**Maximum shift of a host atom and outward shift of the neighbours of hafnium vacancies in crystals that contain selenium**

Each row is one of 6 hafnium vacancies in crystals that contain selenium. The columns give the maximum shift of a host atom and outward shift of the neighbours. These are calculated values, obtained with PBEsol in GPAW.

```json
[
  {"crystal": "HfSe2", "crystal structure": "–", "defect": "Hf vacancy, sheet, cell of 35 atoms", "max. shift of a host atom (Å)": 0.08, "mean outward shift of neighbours (Å)": -0.01},
  {"crystal": "HfTi2Se6", "crystal structure": "–", "defect": "Hf vacancy, sheet, cell of 35 atoms", "max. shift of a host atom (Å)": 0.09, "mean outward shift of neighbours (Å)": -0.06},
  {"crystal": "ZrHfSe4", "crystal structure": "I-4m2", "defect": "Hf vacancy, cell of 29 atoms", "max. shift of a host atom (Å)": 0.19, "mean outward shift of neighbours (Å)": 0.01},
  {"crystal": "Hf3Te2Se2S2", "crystal structure": "–", "defect": "Hf vacancy (next to 1 S, 3 Se and 2 Te), sheet, cell of 26 atoms", "max. shift of a host atom (Å)": 0.45, "mean outward shift of neighbours (Å)": -0.06},
  {"crystal": "Hf2Sn2SeS7", "crystal structure": "Cm", "defect": "Hf vacancy, cell of 23 atoms", "max. shift of a host atom (Å)": 0.96, "mean outward shift of neighbours (Å)": 0.05},
  {"crystal": "HfSeS", "crystal structure": "–", "defect": "Hf vacancy (next to 4 S and 2 Se), sheet, cell of 26 atoms", "max. shift of a host atom (Å)": 1.60, "mean outward shift of neighbours (Å)": 0.33}
]
```

Sorting by maximum shift of a host atom roughly sorts by outward shift of the neighbours too. Crystals with a larger maximum shift of a host atom mostly have a larger outward shift of the neighbours. Compare the Hf vacancy in Hf3Te2Se2S2 and the Hf vacancy in HfSe2. The Hf vacancy in Hf3Te2Se2S2 has the larger maximum shift of a host atom, 0.45 Å against 0.08 Å. But its outward shift of the neighbours is smaller, -0.06 Å against -0.01 Å.